We look at 12 films that contain aluminium. The table gives their electron affinity, ionisation energy and band gap. The values were calculated in GPAW with HSE06@PBE. Structure relaxation was done earlier, with PBE.

| crystal | crystal structure | film | electron affinity (eV) | ionisation energy (eV) | band gap (eV) |
|---|---|---|---|---|---|
| KAlF4(100) | I-4m2 | 7.3 Å | 2.350 | 10.9 | 8.58 |
| AlInO3(010) | Cc | 9.2 Å | 4.252 | 7.9 | 3.68 |
| YAlO3(11-20) | – | 11 Å, O at the surface | 2.127 | 7.7 | 5.62 |
| AlN(11-20) | wurtzite | 7.8 Å | 2.615 | 6.6 | 3.95 |
| Al4GaAsP4(010) | Cm | 3.9 Å | 3.426 | 6.3 | 2.90 |
| AlGa4P5(100) | Imm2 | 3.9 Å | 3.465 | 6.2 | 2.71 |
| AlGa2P2N(010) | – | 7 Å, P at the surface | 3.502 | 6.0 | 2.55 |
| Al2InP3(010) | Imm2 | 12.0 Å | 4.184 | 6.0 | 1.78 |
| AlIn2AsP2(100) | Imm2 | 6.2 Å | 4.429 | 5.8 | 1.33 |
| AlGa5As6(010) | Cm | 6.1 Å | 4.546 | 5.5 | 0.94 |
| Al4Ga6Bi5Sb5(11-20) | – | 9 Å, Bi at the surface | 3.472 | 4.5 | 1.01 |
| YAl3N4(100) | C2/m | 14.8 Å | 2.222 | 4.4 | 2.21 |

Sort the crystals by band gap. The ionisation energy then mostly grows as well. So a larger band gap tends to mean a higher ionisation energy. The trend fails for YAl3N4(100) and AlIn2AsP2(100). Their band gap values are 2.21 eV and 1.33 eV. Their ionisation energy values are 4.4 eV and 5.8 eV. The ionisation energy of YAl3N4(100) is lower, although its band gap is larger. Of all the crystals, KAlF4(100) has the highest ionisation energy. It is 10.9 eV. At the other end stands YAl3N4(100), with 4.4 eV.